**Results for crystals of space group P3m1: elastic constant C33 and volume per atom**

The following table holds the elastic constant C33 and volume per atom of 11 crystals of space group P3m1. Each value was obtained from a PET-MAD-S 1.6 calculation in UPET 0.3.1.

```
crystal      C33 (GPa)  volume per atom (Å³)
YAl2InN4           303                  13.5
HfTa2SiC4          279                  13.6
Al6SbAs3P2         149                  23.1
Al2SbP             138                  24.8
CdCu3S4            131                  19.0
Zn2SeS             129                  21.1
AlGa2Sb2P          121                  26.2
MgZn5Hg2Te8         87                  30.8
Cd5Hg3SeS7          86                  26.1
Cd5HgTe4Se2         69                  33.1
Pb2SbBr             36                  38.6
```

The elastic constant C33 and the volume per atom broadly run in opposite directions. Compare Al6SbAs3P2 with CdCu3S4. The elastic constant C33 is 149 GPa for Al6SbAs3P2 and 131 GPa for CdCu3S4. The volume per atom, however, is 23.1 Å³ for Al6SbAs3P2 and 19.0 Å³ for CdCu3S4, so it is larger for Al6SbAs3P2. The tendency also fails for Al2SbP and Zn2SeS. The elastic constant C33 is higher for Al2SbP (138 GPa) than for Zn2SeS (129 GPa). The volume per atom, by contrast, is larger for Al2SbP (24.8 Å³) than for Zn2SeS (21.1 Å³). At 303 GPa, the elastic constant C33 of YAl2InN4 is the highest in the table. At the other end stands Pb2SbBr, with 36 GPa.